This section reports calculated values of the minimum optical phonon frequency and mean nearest-neighbour distance for 16 crystals that contain gold. All calculations were carried out in SevenNet 0.13.0 at the SevenNet-0 level.

\begin{tabular}{lrr}
\hline
crystal & min. optical phonon at Γ (cm⁻¹) & mean nearest-neighbour distance (Å) \\
\hline
AlAuPd6 (P4/mmm) & 73.58 & 2.7528 \\
Zr3Au (Pm-3n) & 64.79 & 2.8475 \\
Ag5Au4 (I4/mmm) & 55.47 & 2.9336 \\
AlAu2 (I4/mmm) & 46.89 & 2.7600 \\
ZrAu7Pt (Imm2) & 41.22 & 2.8280 \\
NaAuHg (P-6m2) & 35.60 & 2.9910 \\
AuPd5Sn2 (Amm2) & 25.37 & 2.8053 \\
CuAu3Sn4 (C2/m) & 20.67 & 2.7641 \\
In3Cu2Au2Sn (Pmm2) & 14.83 & 2.7366 \\
In7Au4Sb (R3m) & 13.49 & 2.8865 \\
Zr3Au4 (R-3) & 12.32 & 2.8064 \\
AlAuAsCl (R3m) & -44.82 & 2.3382 \\
RbAuC2N2 (R-3) & -45.77 & 1.6260 \\
Zr2InAuO6 (Pmm2) & -52.09 & 2.0621 \\
Au2PdPbO4 (I-4m2) & -219.74 & 2.2215 \\
GaAu2BC2 (P-6m2) & -387.97 & 2.1391 \\
\hline
\end{tabular}

- Among the entries, AlAuPd6 has the highest minimum optical phonon frequency, at 73.58 cm⁻¹, and GaAu2BC2 has the lowest minimum optical phonon frequency, at -387.97 cm⁻¹.
- In general, the minimum optical phonon frequency is higher where the mean nearest-neighbour distance is larger.
- Against this tendency, In7Au4Sb has a larger mean nearest-neighbour distance than AlAuPd6 (2.8865 Å and 2.7528 Å) but a lower minimum optical phonon frequency (13.49 cm⁻¹ and 73.58 cm⁻¹).

Where the table lists a negative phonon frequency, this should be read as an imaginary frequency, and the structure in this form is accordingly not stable.